**Table of mean nearest-neighbour distance, formation energy and density for crystals that contain rhodium**

For 9 crystals that contain rhodium, the mean nearest-neighbour distance, formation energy and density were calculated with PBE, using VASP, and are given in the following table.

| crystal | structure | mean nearest-neighbour distance (Å) | formation energy (eV/atom) | density (g/cm³) |
|---|---|---|---|---|
| HfRhSb | half-Heusler | 2.768 | -0.144 | 10.3 |
| RhRu3 | Imm2 | 2.653 | 0.011 | 12.2 |
| RhRu11 | Pmm2 | 2.649 | -0.005 | 12.2 |
| NiRh5 | P-6m2 | 2.631 | 0.058 | 11.7 |
| CoRh | CsCl type | 2.570 | 0.165 | 10.3 |
| Rh3Sn2S2 | R-3m | 2.460 | -0.496 | 8.0 |
| RhGe | zinc blende | 2.386 | -0.012 | 7.0 |
| CaMgRh4O8 | F-43m | 2.066 | -1.337 | 5.9 |
| RhRuO4 | P2_1/c | 1.955 | -0.976 | 7.0 |

The mean nearest-neighbour distance and the density tend to rise together across the table. Of HfRhSb and RhRu11, it is HfRhSb that has the larger mean nearest-neighbour distance (2.768 Å, against 2.649 Å for RhRu11). Its density, however, is lower: 10.3 g/cm³ against 12.2 g/cm³. With respect to the mean nearest-neighbour distance, the extremes are HfRhSb at 2.768 Å and RhRuO4 at 1.955 Å.